Each row gives the basal-plane thermal expansion coefficient at 300 K, shear modulus, density and elastic constant C11 of one of 6 elemental crystals, as calculated with PET-OMAD-S in UPET 0.3.1.

<table>
<tr><th>crystal</th><th>structure</th><th>basal-plane thermal expansion coefficient at 300 K (×10⁻⁶/K)</th><th>shear modulus (GPa)</th><th>density (g/cm³)</th><th>C11 (GPa)</th></tr>
<tr><td>Mg</td><td>hcp</td><td>27.7</td><td>19.65</td><td>1.8</td><td>62.9</td></tr>
<tr><td>Ag</td><td>P6_3/mmc</td><td>21.4</td><td>44.44</td><td>10.8</td><td>176.8</td></tr>
<tr><td>Ti</td><td>P6/mmm</td><td>7.2</td><td>51.66</td><td>4.8</td><td>191.8</td></tr>
<tr><td>Ru</td><td>hcp</td><td>3.9</td><td>191.74</td><td>12.6</td><td>583.2</td></tr>
<tr><td>Os</td><td>hcp</td><td>2.7</td><td>238.28</td><td>22.8</td><td>709.8</td></tr>
<tr><td>As</td><td>R-3m</td><td>0.0</td><td>36.22</td><td>6.0</td><td>120.7</td></tr>
</table>

Where the elastic constant C11 is higher, the density is mostly higher too. Compare Ti with Ag: elastic constant C11 191.8 GPa against 176.8 GPa, density 4.8 g/cm³ against 10.8 g/cm³. The elastic constant C11 of Ti is higher, yet its density is lower. Of all entries, Os has the highest density, at 22.8 g/cm³, and Mg the lowest, at 1.8 g/cm³.